## Calculated mean nearest-neighbour distance and formation energy for crystals that contain selenium

Table of mean nearest-neighbour distance and formation energy, calculated with LDA in CP2K, covering 12 crystals that contain selenium. Mean atomic mass comes straight from the formula, not from the calculations.

| crystal | structure | mean nearest-neighbour distance (Å) | mean atomic mass (u) | formation energy (eV/atom) |
|---|---|---|---|---|
| Mg4TeSeS2 | P3m1 | 2.50 | 46 | -1.179 |
| Cu3AsSeS3 | R3m | 2.26 | 55 | -0.286 |
| Zn5TeSeS3 | Imm2 | 2.37 | 63 | -0.752 |
| Sn4Se3S5 | Cm | 2.59 | 73 | -0.418 |
| MgCdSe2 | P-6m2 | 2.61 | 74 | -0.774 |
| ZnSn5Se6 | Cmm2 | 2.75 | 94 | -0.248 |
| CdSe | zinc blende | 2.62 | 96 | -0.530 |
| MgPbSe2 | P-6m2 | 2.63 | 97 | -0.546 |
| Cd5PbSe6 | P-3m1 | 2.81 | 104 | -0.465 |
| InAgTeSe | P1 | 2.76 | 107 | -0.249 |
| In2Sb2Te3Se3 | R3m | 2.87 | 109 | -0.296 |
| Hg4Te3Se | P-43m | 2.72 | 158 | -0.151 |

The largest mean nearest-neighbour distance in the table is that of In2Sb2Te3Se3 (2.87 Å), the smallest that of Cu3AsSeS3 (2.26 Å). Most crystals with a higher mean atomic mass have a larger mean nearest-neighbour distance too, but the trend is not strict. The trend fails for Hg4Te3Se and Cd5PbSe6. Although the mean atomic mass of Hg4Te3Se is higher (158 u, against 104 u), its mean nearest-neighbour distance is smaller, at 2.72 Å against 2.81 Å.